This table lists the maximum shift of a host atom and outward shift of the neighbours of 7 zinc vacancies in crystals that contain oxygen. All values were calculated with MACE-MPA-0 in MACE.

```
crystal    crystal structure                                                                 defect  max. shift of a host atom (Å)  mean outward shift of neighbours (Å)
Mg2ZnO3                 Immm  Zn vacancy, +1.5% biaxial strain in the (001) plane, cell of 29 atoms                           0.15                                  0.11
Mg3ZnO4                 R-3m                                           Zn vacancy, cell of 31 atoms                           0.09                                  0.08
MgZn4CdO6                 Cm                             Zn vacancy (site 1 of 4), cell of 35 atoms                           0.65                                  0.35
MgZn5O6                 P3m1                             Zn vacancy (site 3 of 5), cell of 35 atoms                           0.49                                  0.24
Mg3Zn2O5                R-3m                                           Zn vacancy, cell of 39 atoms                           0.12                                  0.10
MgZn4O5                  R3m                             Zn vacancy (site 4 of 4), cell of 29 atoms                           0.23                                  0.22
MgZnO2                P4/mmm                                           Zn vacancy, cell of 31 atoms                           0.14                                  0.13
```

Across the table, a larger maximum shift of a host atom tends to go with a larger outward shift of the neighbours. The Zn vacancy in Mg2ZnO3 and the Zn vacancy in MgZnO2 are an example where the tendency fails: the maximum shift of a host atom of the Zn vacancy in Mg2ZnO3 is larger (0.15 Å against 0.14 Å), and still its outward shift of the neighbours, 0.11 Å, is smaller than the 0.13 Å found for the Zn vacancy in MgZnO2. Of the crystals listed, the Zn vacancy in MgZn4CdO6 has the largest outward shift of the neighbours (0.35 Å) and the Zn vacancy in Mg3ZnO4 the smallest (0.08 Å).